Results for films with (100) faces: electron affinity, ionisation energy and minimum direct gap

For each of 13 films with (100) faces, we calculated the electron affinity, ionisation energy and minimum direct gap with HSE06@PBE, using GPAW, and the results are collected in the table below. Before these calculations, the structures had been relaxed with another method, PBE.

| crystal | crystal structure | film | electron affinity (eV) | ionisation energy (eV) | minimum direct gap (eV) |
|---|---|---|---|---|---|
| Sr2MgB2O6(100) | C2/m | 4.0 Å | 1.29 | 5.390 | 4.1 |
| ZrO2(100) | P4_2/nmc | 5.4 Å | 1.62 | 6.118 | 4.5 |
| ZrHfO4(100) | Pmmn | 3.6 Å | 1.88 | 7.409 | 5.6 |
| Mg3ZnO4(100) | I4/mmm | 8.5 Å | 2.24 | 6.257 | 4.4 |
| MgSiN2(100) | Pna2_1 | 10.6 Å | 2.27 | 5.689 | 3.5 |
| HfO2(100) | Pca2_1 | 10.5 Å | 2.35 | 8.297 | 6.0 |
| KAlF4(100) | I-4m2 | 18.3 Å | 2.46 | 10.740 | 8.3 |
| SiGe2(100) | C2/m | 6.0 Å, H-capped | 2.84 | 4.950 | 2.1 |
| AlGa4P5(100) | I-4 | 17.4 Å | 3.19 | 5.050 | 2.0 |
| Ga2AsP(100) | Pmn2_1 | 4.0 Å | 3.47 | 6.088 | 2.6 |
| Bi2Se3(100) | Pnma | 17.5 Å | 4.23 | 5.718 | 1.6 |
| ZnO(100) | P4_2/mnm | 8.4 Å | 4.39 | 7.183 | 2.8 |
| Ga2InN3(100) | Cmc2_1 | 5.0 Å | 4.63 | 6.731 | 2.1 |

Of all the crystals in the table, KAlF4(100) has the largest minimum direct gap, at 8.3 eV, and Bi2Se3(100) the smallest minimum direct gap, at 1.6 eV. As a rule, though not without exceptions, the crystals whose ionisation energy is higher also have a larger minimum direct gap. Ga2InN3(100) and Sr2MgB2O6(100) are an example that does not fit. Although the ionisation energy of Ga2InN3(100) is higher (6.731 eV, versus 5.390 eV for Sr2MgB2O6(100)), its minimum direct gap is smaller (2.1 eV, versus 4.1 eV). The 3 crystals that contain gallium have a mean minimum direct gap of 2.2 eV, while the rest average 4.3 eV.